# A look at maximum zone-centre phonon frequency without LO shift and density in crystals that contain cobalt

Using UPET and PET-OMat-S, we calculated the maximum zone-centre phonon frequency without LO shift and density for 13 crystals that contain cobalt, and the table shows the results. The mean atomic mass is not a calculated result. It follows directly from each crystal's formula.

\begin{tabular}{lrrrr}
\hline
crystal & structure & max. phonon at Γ, no LO shift (cm⁻¹) & mean atomic mass (u) & density (g/cm³) \\
\hline
CoNi2B3 & Cmcm & 754.57 & 34.79 & 7.27 \\
YCo6Ge6 & P6/mmm & 334.91 & 67.56 & 8.25 \\
MnFe2CoPd2 & P2/m & 251.54 & 73.07 & 8.98 \\
NbCoMo & Ima2 & 315.88 & 82.60 & 9.25 \\
CoRu7 & Amm2 & 260.49 & 95.80 & 11.87 \\
Co6NiCu & Pm & 282.06 & 59.48 & 9.01 \\
FeCoSi4 & R-3m & 333.33 & 37.85 & 4.84 \\
Al3CoAg & P3m1 & 344.60 & 49.55 & 5.27 \\
CoCu & P4/nmm & 273.87 & 61.24 & 8.97 \\
MnTl2CoBr6 & P-3m1 & 197.19 & 100.21 & 5.42 \\
Co3PtRu2Si3 & Amm2 & 454.67 & 73.14 & 9.22 \\
CoCu2RhIr2 & Pmm2 & 235.24 & 112.23 & 14.25 \\
Co3Pd & P-3m1 & 275.42 & 70.80 & 9.68 \\
\hline
\end{tabular}

Of all the crystals here, CoNi2B3 has the highest maximum zone-centre phonon frequency without LO shift (754.57 cm⁻¹) and MnTl2CoBr6 the lowest (197.19 cm⁻¹). Crystals with a higher maximum zone-centre phonon frequency without LO shift tend to have a lower mean atomic mass, though not in every case. Co3PtRu2Si3 and Co6NiCu go against this trend. Co3PtRu2Si3 has the higher maximum zone-centre phonon frequency without LO shift (454.67 cm⁻¹ against 282.06 cm⁻¹), yet its mean atomic mass is higher, at 73.14 u against 59.48 u. The same thing happens with NbCoMo and CoCu. With 315.88 cm⁻¹, NbCoMo has the higher maximum zone-centre phonon frequency without LO shift of the two (CoCu has 273.87 cm⁻¹), and still its mean atomic mass is higher, at 82.60 u against 61.24 u for CoCu.